## Crystals of space group R-3m: band gaps

The band gaps shown here for 7 crystals of space group R-3m come from revPBE calculations run in FLEUR MaX-R8.1. Before these calculations, all structures were relaxed with PBEsol. The column for mean atomic mass is derived from the formula alone.

| crystal | mean atomic mass (u) | band gap (eV) |
|---|---|---|
| Si5GeN8 | 23 | 2.55 |
| ScInN2 | 47 | 1.94 |
| Si3Ge3N8 | 30 | 1.82 |
| NaBiS2 | 74 | 1.57 |
| InCuO2 | 53 | 0.42 |
| CoPd | 83 | 0.00 |
| NiAg | 83 | 0.00 |

In most cases, the crystals whose mean atomic mass is higher have a smaller band gap. One exception is ScInN2: its mean atomic mass is higher than that of Si3Ge3N8 (47 u against 30 u), yet its band gap is larger (1.94 eV against 1.82 eV).